Below are calculated Fermi velocity and density of states near the Fermi level for 8 crystals that contain lithium. The values come from r2SCAN calculations run in GPAW. Structure relaxation was done separately, with PBEsol, before these calculations. The column for mean atomic mass is derived from the formula alone.

```
crystal    structure  mean Fermi velocity (×10⁵ m/s)  DOS within 0.2 eV of the Fermi level (states/eV per atom)  mean atomic mass (u)
LiIn2Rh      Heusler                            9.67                                                       0.34                  84.9
LiRh2Sn      Heusler                            7.72                                                       0.29                  82.9
LiLuCu2      Heusler                            5.76                                                       0.64                  77.3
LiMgPdSn       F-43m                           10.21                                                       0.25                  64.1
Li2CuSb      Heusler                            6.34                                                       0.30                  49.8
CaLiAlAg       F-43m                            5.08                                                       0.51                  45.5
Li2CuAs      Heusler                            5.55                                                       0.27                  38.1
Li3As     Cu3Au type                            4.63                                                       0.44                  23.9
```

LiMgPdSn has the highest Fermi velocity in the table (10.21 ×10⁵ m/s), and Li3As has the lowest Fermi velocity (4.63 ×10⁵ m/s). Across the table, Fermi velocity and mean atomic mass largely rise together. LiMgPdSn has a higher Fermi velocity than LiRh2Sn, 10.21 ×10⁵ m/s against 7.72 ×10⁵ m/s, but a lower mean atomic mass, 64.1 u against 82.9 u. This runs against the trend.